**Minimum direct gaps for a set of crystals that contain phosphorus**

The minimum direct gaps given here for 13 crystals that contain phosphorus came from PBE+D4 calculations run in VASP 6.6.1. Before these calculations, all structures were relaxed with PBE. No calculation was needed for the mean atomic mass, which followed from the formula.

```
crystal	minimum direct gap (eV)	mean atomic mass (u)
InP (zinc blende)	0.45	72.9
Li2Zn2AsP (R3m)	0.93	41.8
Al5As3P2 (R3m)	2.02	42.2
AlBP2 (R3m)	1.43	24.9
Ga3As2P (Imm2)	0.59	65.0
BP (zinc blende)	3.39	20.9
AlP (wurtzite)	2.35	29.0
AlP (zinc blende)	3.09	29.0
AlPO4 (P2_1)	5.47	20.3
K4Li2AsP (Amm2)	0.99	34.5
GaAlP2 (P3m1)	1.54	39.7
Ga2InP3 (P3m1)	0.77	57.9
GaP (zinc blende)	1.59	50.3
```

At the two ends of the range of minimum direct gap stood AlPO4 with 5.47 eV and InP with 0.45 eV. In most pairs of crystals, the one with the higher mean atomic mass had the smaller minimum direct gap. Not every pair followed it. Al5As3P2 had a higher mean atomic mass than AlBP2 (42.2 u against 24.9 u), but a minimum direct gap of 2.02 eV, which was larger than the 1.43 eV of AlBP2. Likewise, GaP had a higher mean atomic mass than K4Li2AsP, 50.3 u compared with 34.5 u. Its minimum direct gap, at 1.59 eV, was nevertheless larger than the 0.99 eV recorded for K4Li2AsP. The 6 crystals that contain aluminium averaged 2.65 eV in minimum direct gap, while all other crystals averaged 1.24 eV.